# Table of volume per atom, density of states near the Fermi level and band gap for crystals of space group Pm that contain selenium

The values of volume per atom, density of states near the Fermi level and band gap in this table are calculated, not measured. They come from r2SCAN+rVV10 runs in VASP for 11 crystals of space group Pm that contain selenium. Unlike the other columns, the mean atomic mass follows directly from the formula.

| crystal | mean atomic mass (u) | volume per atom (Å³) | DOS within 0.2 eV of the Fermi level (states/eV per atom) | band gap (eV) |
|---|---|---|---|---|
| PtMoTe2Se2 | 117.4 | 24.017 | 0.6 | 0.00 |
| ZrMoTe2Se2 | 100.1 | 25.039 | 0.5 | 0.00 |
| PtReTe2Se2 | 132.4 | 23.218 | 0.4 | 0.00 |
| ReSnTe2Se2 | 119.7 | 25.762 | 0.4 | 0.00 |
| NbWSe2S2 | 83.1 | 20.113 | 0.4 | 0.00 |
| PtWTe2Se2 | 132.0 | 24.393 | 0.3 | 0.00 |
| MoSnSe2S2 | 72.8 | 22.082 | 0.3 | 0.00 |
| Pt2Te2SeS | 126.1 | 21.949 | 0.3 | 0.00 |
| HfSnTe2Se2 | 118.4 | 29.668 | 0.2 | 0.00 |
| CdSnTeSe | 109.4 | 27.588 | 0.2 | 0.00 |
| TiSnSeS3 | 57.0 | 22.204 | 0.1 | 0.00 |

The volume per atom is largest for HfSnTe2Se2, with 29.668 Å³. It is smallest for NbWSe2S2, with 20.113 Å³. These data show no clear trend of volume per atom with mean atomic mass. Split the table into the 4 crystals that contain sulfur and the rest. The mean volume per atom is 21.587 Å³ for the first group and 25.669 Å³ for the second. PtMoTe2Se2 and HfSnTe2Se2 match closely in mean atomic mass (117.4 u, 118.4 u). Their volume per atom values of 24.017 Å³ and 29.668 Å³ do not. Some of these crystals exist only on paper. The calculations do not tell which of them can be made.